### Films that contain tellurium: calculated ionisation energy, minimum direct gap and electron affinity

The table below lists 9 films that contain tellurium together with their ionisation energy, minimum direct gap and electron affinity, all of which were calculated with MS2 in VASP. The structures used here were not relaxed with the same method but had been relaxed beforehand with PBE.

| crystal | crystal structure | film | ionisation energy (eV) | minimum direct gap (eV) | electron affinity (eV) |
|---|---|---|---|---|---|
| NaAuTe(11-20) | P6_3/mmc | 4.7 Å | 3.79 | 0.70 | 3.089 |
| NaScTeS(11-20) | R3m | 6.0 Å | 4.78 | 1.27 | 3.514 |
| GeTe(11-20) | R3m | 12.7 Å | 4.89 | 0.75 | 4.206 |
| GeSnTeSe(11-20) | R3m | 8.5 Å | 4.90 | 0.88 | 4.104 |
| Ge2TeS(010) | Cm | 8.1 Å | 5.11 | 1.20 | 4.077 |
| CdTe(110) | zinc blende | 11.7 Å | 5.42 | 1.49 | 3.937 |
| MgZnCd2Te4(010) | Cm | 11.5 Å | 5.55 | 1.85 | 3.693 |
| Cd2TeSe(11-20) | P3m1 | 9.1 Å | 5.75 | 1.72 | 4.022 |
| MgTe(10-10) | NiAs type | 18.3 Å | 5.89 | 1.62 | 4.498 |

The table suggests that the ionisation energy follows the minimum direct gap in the same direction, so that a larger minimum direct gap generally goes along with a higher ionisation energy. A counterexample is provided by NaScTeS(11-20), whose minimum direct gap of 1.27 eV is larger than the 0.88 eV of GeSnTeSe(11-20), while its ionisation energy (4.78 eV) is nevertheless lower than the 4.90 eV of GeSnTeSe(11-20).